### Computed formation energy, effective electron mass and band gap for crystals that contain boron

This table holds calculated formation energy, effective electron mass and band gap for 6 crystals that contain boron, obtained with vdW-DF-cx in SIESTA.

```
crystal   structure  formation energy (eV/atom)  electron mass (mₑ)  band gap (eV)
HfBN2Cl       I-4m2                     −1.4573                1.22          2.818
AlGaB2N4       Amm2                     −1.0978                0.47          3.085
TiBN2Cl       I-4m2                     −1.1662                1.58          1.269
SnBN2Cl       I-4m2                     −0.4197                0.21          0.557
BN         P6_3/mmc                     −1.5052                0.44          3.120
BN         wurtzite                     −1.6046                0.41          5.234
```

On the whole, the formation energy fell as the band gap rose, though not in every case. One exception was AlGaB2N4: its band gap was larger than that of HfBN2Cl (3.085 eV against 2.818 eV), yet its formation energy was higher (−1.0978 eV/atom against −1.4573 eV/atom). The formation energy ranged from −1.6046 eV/atom for BN (wurtzite) to −0.4197 eV/atom for SnBN2Cl.

Calculations of this kind do not tell whether every crystal here can be made. Some of them exist only on paper.